Table of substitution energy and gap between filled and empty levels for antimony-doped crystals that contain nitrogen

The substitution energy and gap between filled and empty levels given here for 11 antimony-doped crystals that contain nitrogen are results of r2SCAN calculations run in VASP 6.6.1.

| crystal | crystal structure | defect | substitution energy (eV) | gap between filled and empty levels (eV) |
|---|---|---|---|---|
| InN | wurtzite | Sb-doped, cell of 36 atoms | 2.81 | 0.000 |
| Si3Ge3N8 | P31c | Sb-doped, cell of 28 atoms | 3.90 | 0.585 |
| Si2SnN4 | Pm | Sb-doped, cell of 28 atoms | 6.25 | 0.618 |
| ZnSiN2 | Pna2_1 | Sb-doped, cell of 32 atoms | 6.55 | 0.282 |
| ZnGeN2 | P3m1 | Sb-doped, cell of 36 atoms | 2.33 | 0.000 |
| Si3GeSn2N8 | Pm | Sb-doped, cell of 28 atoms | 1.68 | 0.219 |
| MgCN2 | R-3m | Sb-doped, cell of 64 atoms | 6.71 | 1.043 |
| CuCSN | R3m | Sb-doped, cell of 32 atoms | 1.91 | 0.000 |
| ScN | P6_3/mmc | Sb-doped, cell of 32 atoms | 7.85 | 0.335 |
| AlN | wurtzite | Sb-doped, cell of 72 atoms | 7.34 | 2.485 |
| SiGeSnN4 | P2_1/m | Sb-doped, cell of 28 atoms | 2.26 | 0.000 |

The substitution energy and the gap between filled and empty levels tend to rise together across the table. The tendency does not hold for Sb-doped InN and Sb-doped Si3GeSn2N8. Although Sb-doped InN has a higher substitution energy, 2.81 eV against 1.68 eV, its gap between filled and empty levels of 0.000 eV is smaller than the 0.219 eV of Sb-doped Si3GeSn2N8. The tendency likewise fails for Sb-doped ZnSiN2 and Sb-doped Si3Ge3N8. With 6.55 eV, Sb-doped ZnSiN2 exceeds Sb-doped Si3Ge3N8 (3.90 eV) in substitution energy, yet the gap between filled and empty levels of Sb-doped ZnSiN2 (0.282 eV) is smaller than that of Sb-doped Si3Ge3N8 (0.585 eV).